Calculated values of substitution energy and change in volume per atom, indium-doped crystals that contain carbon

Below are the substitution energy and change in volume per atom of 14 indium-doped crystals that contain carbon. All values come from SevenNet-l3i5 calculations run in SevenNet.

| crystal | crystal structure | defect | substitution energy (eV) | change in volume (%) |
|---|---|---|---|---|
| SiC | zinc blende | In-doped, cell of 32 atoms | 3.15 | 3.344 |
| Si4GeSnC4 | Cm | In-doped, cell of 30 atoms | 1.46 | 2.576 |
| SiC3 | P3m1 | In-doped, cell of 36 atoms | 3.96 | 2.139 |
| WSiC2 | P3m1 | In-doped, cell of 32 atoms | 2.46 | 2.119 |
| GeC | R3m | In-doped, cell of 30 atoms | 1.61 | 1.885 |
| MoC | P6_3/mmc | In-doped, cell of 32 atoms | 5.38 | 1.550 |
| Ti3SiC2 | P6_3/mmc | In-doped, cell of 48 atoms | 0.98 | 1.509 |
| V2AlC | P6_3/mmc | In-doped, cell of 32 atoms | 0.71 | 1.474 |
| NbSiC2 | P3m1 | In-doped, cell of 36 atoms | 1.53 | 1.055 |
| TaW2C | R-3m | In-doped, cell of 28 atoms | 0.99 | 0.885 |
| HfTaAlC | P-3m1 | In-doped, cell of 32 atoms | 0.24 | 0.807 |
| Si6GeC | P3m1 | In-doped, cell of 32 atoms | 1.29 | 0.653 |
| Si5SnC6 | P3m1 | In-doped, cell of 48 atoms | 0.46 | −0.094 |
| Si4SnC5 | P3m1 | In-doped, cell of 40 atoms | 0.37 | −0.124 |

There is a positive tendency: where the change in volume per atom is larger, the substitution energy is usually higher. The tendency does not hold for In-doped Si4GeSnC4 and In-doped MoC. Although In-doped Si4GeSnC4 has a larger change in volume per atom (2.576 % against 1.550 %), its substitution energy is lower (1.46 eV against 5.38 eV).

The defects are neutral, and their energies are for atoms exchanged with the pure elements.